## Ionisation energy and band gap of films that contain indium

This data set lists the ionisation energy and band gap of 9 films that contain indium, all calculated with HSE06@PBE in GPAW. Structural relaxation was done beforehand with PBEsol, and the values here were calculated on those structures.

```json
[
  {"crystal": "Al2InP3(11-20)", "crystal structure": "P3m1", "film": "4.0 Å", "ionisation energy (eV)": 6.3, "band gap (eV)": 2.861},
  {"crystal": "Al2InAsP2(11-20)", "crystal structure": "P3m1", "film": "4.0 Å", "ionisation energy (eV)": 6.1, "band gap (eV)": 2.739},
  {"crystal": "GaInS3(010)", "crystal structure": "Cc", "film": "10.0 Å", "ionisation energy (eV)": 6.2, "band gap (eV)": 1.462},
  {"crystal": "AlGaIn2P4(010)", "crystal structure": "Cm", "film": "4.0 Å", "ionisation energy (eV)": 6.2, "band gap (eV)": 2.702},
  {"crystal": "In2SeS(100)", "crystal structure": "Pmn2_1", "film": "6.0 Å", "ionisation energy (eV)": 5.9, "band gap (eV)": 1.283},
  {"crystal": "AlGa3In2As6(10-10)", "crystal structure": "P31m", "film": "18.4 Å", "ionisation energy (eV)": 5.2, "band gap (eV)": 1.331},
  {"crystal": "AlGa4InAs2P4(010)", "crystal structure": "Cm", "film": "11.9 Å", "ionisation energy (eV)": 5.6, "band gap (eV)": 1.454},
  {"crystal": "Al2GaInP4(010)", "crystal structure": "Cm", "film": "3.9 Å", "ionisation energy (eV)": 6.2, "band gap (eV)": 2.745},
  {"crystal": "InP(110)", "crystal structure": "zinc blende", "film": "16.6 Å", "ionisation energy (eV)": 5.6, "band gap (eV)": 1.681}
]
```

The band gap ranges from 1.283 eV for In2SeS(100) to 2.861 eV for Al2InP3(11-20). In most cases, a crystal whose ionisation energy is higher also has a band gap that is larger, although there are exceptions. Not every pair follows the trend. GaInS3(010), whose ionisation energy is higher than that of Al2InAsP2(11-20) (6.2 eV versus 6.1 eV), has a band gap of 1.462 eV, which is smaller than the 2.739 eV found for Al2InAsP2(11-20). For the 6 crystals in the table that contain phosphorus, the band gap averages 2.364 eV, while the remaining crystals average 1.359 eV.